How films that contain sulfur compare in surface energy and band gap

The table below lists the surface energy and band gap of 11 films that contain sulfur, all calculated with PBEsol in VASP.

| crystal | crystal structure | film | surface energy (J/m²) | band gap (eV) |
|---|---|---|---|---|
| BiSbTe2S(010) | Pm | 6.3 Å | 0.45 | 0.000 |
| IrCS4(010) | P2_1/c | 8.5 Å | 0.64 | 0.000 |
| Nb2CS(11-20) | P6_3/mmc | 6.5 Å | 2.23 | 0.000 |
| Ge3TeSeS(11-20) | P3m1 | 9.9 Å | 0.34 | 0.543 |
| GeSnTeS(11-20) | R3m | 8.3 Å | 0.28 | 0.654 |
| SnSO(001) | P2_13 | 11.5 Å | 0.73 | 1.008 |
| CsKS(110) | half-Heusler | 8.2 Å | 0.21 | 1.671 |
| ZnCd2SeS2(100) | Imm2 | 6.1 Å | 0.45 | 1.811 |
| NaYS2(11-20) | R-3m | 7.9 Å | 0.87 | 2.387 |
| AlAgSeS(010) | Cc | 4.1 Å | 0.36 | 2.538 |
| MgS(11-20) | wurtzite | 14.1 Å | 0.61 | 3.362 |

The 3 crystals that contain tellurium have a mean band gap of 0.399 eV, while the others average 1.597 eV. In these crystals, the surface energy does not follow the band gap in any clear way.